# Calculated minimum direct gaps of crystals of space group Cc

Values of minimum direct gaps are given for 6 crystals of space group Cc. They were obtained from PW91 calculations run in VASP 6.6.1. Structures: relaxed with PBE prior to these calculations. The mean atomic mass is fixed by the formula and does not depend on the calculations.

\begin{tabular}{lrr}
\hline
crystal & mean atomic mass (u) & minimum direct gap (eV) \\
\hline
Si3Ge3N8 & 29.6 & 3.2 \\
Hf3Ge3N8 & 61.8 & 2.3 \\
Ga2S3 & 47.1 & 1.7 \\
Ge3Sn3N8 & 49.0 & 1.0 \\
Ga2Se3 & 75.3 & 1.0 \\
Ga2Te3 & 104.4 & 0.7 \\
\hline
\end{tabular}

Extremes of minimum direct gap: maximum 3.2 eV (Si3Ge3N8), minimum 0.7 eV (Ga2Te3). A larger minimum direct gap mostly goes with a lower mean atomic mass in these crystals. The trend does not hold for Hf3Ge3N8 relative to Ga2S3: minimum direct gap 2.3 eV against 1.7 eV, mean atomic mass 61.8 u against 47.1 u. The crystal with the larger minimum direct gap thus has the higher mean atomic mass. Replacing one element by the next heavier member of its group lowers the minimum direct gap each time (Ga2S3 1.7 eV, Ga2Se3 1.0 eV, Ga2Te3 0.7 eV). Mean minimum direct gap: 2.2 eV for the 3 crystals that contain germanium, 1.1 eV for the rest.